## Crystals that contain silicon: band gap, mean nearest-neighbour distance and formation energy

Calculations with r2SCAN+D3(BJ) in the unnamed plane-wave code provide the band gap, mean nearest-neighbour distance and formation energy of 11 crystals that contain silicon, which are given in the table below.

| crystal | structure | band gap (eV) | mean nearest-neighbour distance (Å) | formation energy (eV/atom) |
|---|---|---|---|---|
| TiSi2 | Fddd | 0.00 | 2.5139 | -0.592 |
| ThSiO4 | I4_1/amd | 5.64 | 1.7572 | -3.659 |
| Ca2TiSiO6 | Fm-3m | 2.91 | 1.9540 | -3.346 |
| ScSiS3 | P-31m | 1.33 | 2.2340 | -1.483 |
| Zr3Si | P4_2/n | 0.00 | 2.7547 | -0.629 |
| Ti3VSi4 | Pmmm | 0.00 | 2.5574 | -0.525 |
| ScSiSe3 | P-31m | 1.39 | 2.3656 | -1.227 |
| ZnAg2SiS4 | Pmn2_1 | 1.91 | 2.2434 | -0.653 |
| Sr2SiGeO6 | Fm-3m | 2.23 | 1.9845 | -2.797 |
| ZrHfSiGeO8 | Pm | 4.50 | 1.7792 | -2.968 |
| Sr2SiGeN4 | I-4 | 4.05 | 1.9775 | -1.094 |

A mean band gap of 3.82 eV is found for the 4 crystals that contain oxygen, compared with 1.24 eV for the rest. In general, a larger mean nearest-neighbour distance goes together with a smaller band gap. ScSiSe3 and ScSiS3 form an exception: with mean nearest-neighbour distance values of 2.3656 Å and 2.2340 Å, the band gap of ScSiSe3 (1.39 eV) is larger than that of ScSiS3 (1.33 eV).